## Table of defect formation energy and density of states near the Fermi level for point defects in crystals that contain lithium

The table below lists the defect formation energy and density of states near the Fermi level of 13 point defects in crystals that contain lithium, calculated with PBE in SIESTA.

```
crystal    crystal structure                                                                        defect  defect formation energy (eV)  DOS within 0.4 eV of the Fermi level (states/eV per atom)
Li15Si4                I-43d                                                  Si vacancy, cell of 37 atoms                          0.00                                                        0.2
Li2IrOsO6                R-3                                           Ir-on-Os antisite, cell of 40 atoms                          1.30                                                        0.5
LiNbSO                  Pmm2                                                   S vacancy, cell of 31 atoms                          2.19                                                        0.2
Li                       bcc                                                  Li vacancy, cell of 31 atoms                          0.50                                                        0.5
Li7Sn2                  Cmmm                  Li-on-Sn antisite (next to 13 Li and 1 Sn), cell of 36 atoms                          2.01                                                        0.2
LiPt               CsCl type                                              N interstitial, cell of 33 atoms                          1.75                                                        0.4
LiAl2Ir              Heusler                                                  Ir vacancy, cell of 31 atoms                          3.33                                                        0.4
BaLi2Si                 Pmmn                                                  Ba vacancy, cell of 31 atoms                          2.55                                                        0.3
LiBC5                   Amm2                                     C vacancy (site 1 of 3), cell of 27 atoms                          6.74                                                        0.1
LiIn2Pt              Heusler                                           Pt-on-In antisite, cell of 32 atoms                         -0.08                                                        0.3
LiGa3                   R-3m  Ga-on-Li antisite, −1.6% biaxial strain in the (111) plane, cell of 36 atoms                          0.32                                                        0.3
LiB2C4                  Cmmm                                                   B vacancy, cell of 27 atoms                          3.31                                                        0.1
Li2Si                   R-3m                                             Li interstitial, cell of 25 atoms                         -0.38                                                        0.2
```

The lowest defect formation energy is obtained for the Li interstitial in Li2Si (-0.38 eV) and the highest defect formation energy for the C vacancy in LiBC5 (6.74 eV). In this set of crystals, density of states near the Fermi level and defect formation energy do not appear to be related in any clear way. The defect energies refer to neutral defects, with atoms exchanged with the pure elements.